### Table of lattice parameters a for crystals of space group P312 that contain silicon

The table lists the lattice parameters a of 7 crystals of space group P312 that contain silicon, calculated with r2SCAN in VASP. Mean atomic mass is derived from composition and is not a calculated result.

| crystal | mean atomic mass (u) | a (Å) |
|---|---|---|
| CdMoSiO6 | 36.9 | 4.9365 |
| Ti6VW3Si6 | 66.1 | 7.3709 |
| SnSiO4 | 35.1 | 5.3263 |
| SrHf2Si6PbO18 | 39.6 | 6.6245 |
| Si3GeO8 | 23.7 | 5.0647 |
| Ti6V3WSi6 | 49.5 | 7.3344 |
| SiGeO4 | 27.5 | 5.0775 |

Where the mean atomic mass is higher, the lattice parameter a is mostly larger as well. CdMoSiO6 and SiGeO4 run against the tendency. CdMoSiO6 has the higher mean atomic mass, 36.9 u against 27.5 u, yet the smaller lattice parameter a, 4.9365 Å against 5.0775 Å. The lattice parameter a ranges from 4.9365 Å for CdMoSiO6 to 7.3709 Å for Ti6VW3Si6.